**Calculated Fermi velocity, lattice parameter a and density of states near the Fermi level for crystals with the rock-salt structure**

For 8 crystals with the rock-salt structure, Fermi velocity, lattice parameter a and density of states near the Fermi level were calculated with WC using ABINIT 10.8.3 and are tabulated below. The formula alone gives the mean atomic mass. It is not a calculated result.

```
crystal  mean Fermi velocity (×10⁵ m/s)  a (Å)  mean atomic mass (u)  DOS within 0.2 eV of the Fermi level (states/eV per atom)
TiN                               7.295  4.210                  30.9                                                        0.4
VC                                4.721  4.130                  31.5                                                        0.6
NbC                               8.131  4.456                  52.5                                                        0.4
PdH                               7.700  4.081                  53.7                                                        0.2
YS                                8.968  5.465                  60.5                                                        0.4
NbP                               6.694  5.033                  61.9                                                        0.7
YSe                               8.543  5.695                  83.9                                                        0.5
TaP                               7.179  5.025                 106.0                                                        0.7
```

In most cases a crystal with a higher mean atomic mass also has a larger lattice parameter a. The trend does not hold for PdH and TiN. PdH has the higher mean atomic mass, 53.7 u against 30.9 u, but its lattice parameter a is smaller, 4.081 Å against 4.210 Å. The largest lattice parameter a belongs to YSe, at 5.695 Å. The smallest lattice parameter a belongs to PdH, at 4.081 Å.